Calculated maximum zone-centre phonon frequency without LO shift and lattice parameter a of crystals of space group P4mm that contain antimony

For 6 crystals of space group P4mm that contain antimony, the maximum zone-centre phonon frequency without LO shift and lattice parameter a were computed at the PBE+D3(BJ) level with VASP. The results are collected in the table.

```
crystal   max. phonon at Γ, no LO shift (cm⁻¹)  a (Å)
In2BiSb                                 132.60  4.882
In2SbAs                                 159.90  4.706
AuSbS2                                  319.02  4.888
Sb2IBrO2                                449.84  3.846
LiSbO2                                  530.47  3.797
KNbSb2O6                                827.18  3.811
```

The maximum zone-centre phonon frequency without LO shift is mostly lower where the lattice parameter a is larger. An exception is formed by AuSbS2 and In2BiSb: the lattice parameter a of AuSbS2 (4.888 Å) is larger than that of In2BiSb (4.882 Å), yet its maximum zone-centre phonon frequency without LO shift (319.02 cm⁻¹) is higher than that of In2BiSb (132.60 cm⁻¹). For the 3 crystals that contain oxygen, the lattice parameter a averages 3.818 Å, whereas the remaining crystals average 4.825 Å. Of all entries, the lattice parameter a is largest for AuSbS2 (4.888 Å) and smallest for LiSbO2 (3.797 Å).